Results for crystals that contain rubidium: mean nearest-neighbour distance and density

The table lists the calculated mean nearest-neighbour distance and density of 12 crystals that contain rubidium. All values were obtained with SevenNet-l3i5 in SevenNet. Calculations of this kind do not show whether all of these crystals can be made, and some of them exist only on paper.

```
crystal,mean nearest-neighbour distance (Å),density (g/cm³)
RbIO3 (R3m),2.0920,4.35
RbRu2SbO6 (P4/mmm),2.1297,6.66
RbLaRu2O6 (P4/mmm),2.1497,6.75
Rb2NaCoF6 (Fm-3m),2.1549,4.02
RbLaTiO4 (I4mm),2.2031,4.66
RbYS2 (R-3m),2.9230,3.56
RbIn6Au4 (P-6m2),2.9610,9.51
CsRbLu2Se4 (P1),3.0094,5.92
RbAgBr2 (P-3m1),3.1068,4.47
Rb2S (antifluorite),3.4050,2.77
RbBi2 (cubic Laves),3.6272,7.33
CsRb (P4/mmm),5.1085,1.78
```

With 5.1085 Å, CsRb has the largest mean nearest-neighbour distance of all crystals in the table, whereas the mean nearest-neighbour distance of RbIO3 is smallest, at 2.0920 Å. No clear relation between the density and the mean nearest-neighbour distance is apparent in this table.